For this exercise we calculated the mean nearest-neighbour distance, surface energy and work function of 9 films with (10-10) faces with PBEsol, using VASP 6.6.1, and collected the results in the table.

| crystal | crystal structure | film | mean nearest-neighbour distance (Å) | surface energy (J/m²) | work function (eV) |
|---|---|---|---|---|---|
| NiTe2(10-10) | CdI2 type | 6.6 Å | 2.493 | 0.5 | 5.0 |
| Hf(10-10) | hcp | 13.7 Å | 3.052 | 2.1 | 4.0 |
| MgCdO2(10-10) | R-3m | 4.5 Å | 2.007 | 1.6 | 4.7 |
| HfMoP(10-10) | P-62m | 17.8 Å | 2.540 | 2.5 | 4.0 |
| TaN(10-10) | P-62m | 10.5 Å | 2.017 | 3.7 | 3.9 |
| NiCuSb2(10-10) | P-3m1 | 3.5 Å | 2.521 | 0.7 | 4.8 |
| PdTe2(10-10) | CdI2 type | 17.5 Å | 2.657 | 0.6 | 4.8 |
| HfN(10-10) | NiAs type | 8.1 Å | 2.196 | 2.4 | 3.8 |
| Al2Cu(10-10) | P-3m1 | 9.8 Å | 2.471 | 1.2 | 4.0 |

The surface energy is highest for TaN(10-10), at 3.7 J/m², and lowest for NiTe2(10-10), at 0.5 J/m². Crystals with a larger work function mostly have a lower surface energy, although this is a tendency rather than a strict rule. A counterexample is found in MgCdO2(10-10) and Al2Cu(10-10): 4.7 eV against 4.0 eV in work function, so MgCdO2(10-10) has the larger work function, but 1.6 J/m² against 1.2 J/m² in surface energy, so its surface energy is higher. Split the table into the 3 crystals that contain hafnium and the rest. The mean surface energy is 2.3 J/m² in the first group and 1.4 J/m² in the second.